Each row of the table is one of 12 crystals that contain indium. The columns give the elastic constant C33 and band gap. These are results of r2SCAN+rVV10 calculations in VASP.

| crystal | C33 (GPa) | band gap (eV) |
|---|---|---|
| InP (wurtzite) | 139.2 | 1.1 |
| GaInN2 (R-3m) | 444.2 | 1.1 |
| InBSbP (R3m) | 193.7 | 0.6 |
| InAlSb2 (P-4m2) | 75.2 | 1.0 |
| InAgO2 (R-3m) | 333.0 | 0.7 |
| InGeTe3 (P-31m) | 28.0 | 0.7 |
| InSiTe3 (P-31m) | 28.3 | 0.6 |
| InAs (wurtzite) | 117.2 | 0.2 |
| In3AsP2 (P3m1) | 128.2 | 0.6 |
| InAgO (P4/mmm) | 225.8 | 0.0 |
| InAuO2 (R-3m) | 365.5 | 0.2 |
| In3As2P (I-4m2) | 89.5 | 0.4 |

In this table the elastic constant C33 and the band gap show no clear relation. 3 crystals in the table contain oxygen. Their mean elastic constant C33 is 308.1 GPa. The mean for the others is 138.2 GPa. The elastic constant C33 ranges from 28.0 GPa for InGeTe3 to 444.2 GPa for GaInN2.